## Crystals of space group P3m1 that contain nitrogen: density, lattice parameter a and formation energy

We ran PET-MAD-S 1.6 calculations in UPET 0.3.1 on 10 crystals of space group P3m1 that contain nitrogen, and what you see in the table are the resulting density, lattice parameter a and formation energy.

```
crystal,density (g/cm³),a (Å),formation energy (eV/atom)
YSc2Ga3N6,6.025,3.1487,-1.107
Al3Sb2N,4.185,3.9444,-0.084
Al3Ga3As2N4,4.860,3.3685,-0.625
In3P2N,5.271,3.9557,-0.136
ScIn3N4,6.045,3.5468,-0.571
Al2InN3,4.832,3.2286,-1.022
Al2WMoN4,7.321,2.9657,-0.827
LaSc2Ga3N6,6.404,3.1751,-0.960
GaIn5SbN5,6.590,3.4339,-0.095
Al3AsN2,3.734,3.2948,-0.903
```

Now compare formation energy with lattice parameter a: crystals with a higher formation energy mostly have a larger lattice parameter a too. Against the trend, Al2WMoN4 has a higher formation energy than Al2InN3, −0.827 eV/atom against −1.022 eV/atom, and a lattice parameter a that is smaller, 2.9657 Å against 3.2286 Å.